**Mean nearest-neighbour distance, band gap and lattice parameter c computed for crystals of space group Imm2 that contain nitrogen**

For 8 crystals of space group Imm2 that contain nitrogen we compute the mean nearest-neighbour distance, band gap and lattice parameter c with AM05, using VASP, and collect the results in the table below.

| crystal | mean nearest-neighbour distance (Å) | band gap (eV) | c (Å) |
|---|---|---|---|
| WMoN2 | 2.1524 | 0.00 | 4.921 |
| VWN2 | 2.1053 | 0.00 | 4.823 |
| Al3P2N | 2.0658 | 0.24 | 5.033 |
| TaNbN2 | 2.2150 | 0.00 | 5.081 |
| B3P2N | 1.7133 | 0.55 | 4.232 |
| B3PN2 | 1.6399 | 0.43 | 3.938 |
| AlWN2 | 2.1167 | 0.00 | 4.935 |
| Ga3P2N | 2.0964 | 0.35 | 5.087 |

As a rule, though not without exception, the crystals with the larger band gap show the smaller mean nearest-neighbour distance. One exception concerns B3P2N and B3PN2: B3P2N has the larger band gap, 0.55 eV compared with 0.43 eV, but its mean nearest-neighbour distance, 1.7133 Å, is larger than the 1.6399 Å of B3PN2. If we separate the 4 crystals that contain phosphorus from the rest, their mean band gap is 0.39 eV, against 0.00 eV for the remainder. We find no steady trend in the band gap when a single element moves down its group: B3P2N 0.55 eV, Al3P2N 0.24 eV, Ga3P2N 0.35 eV.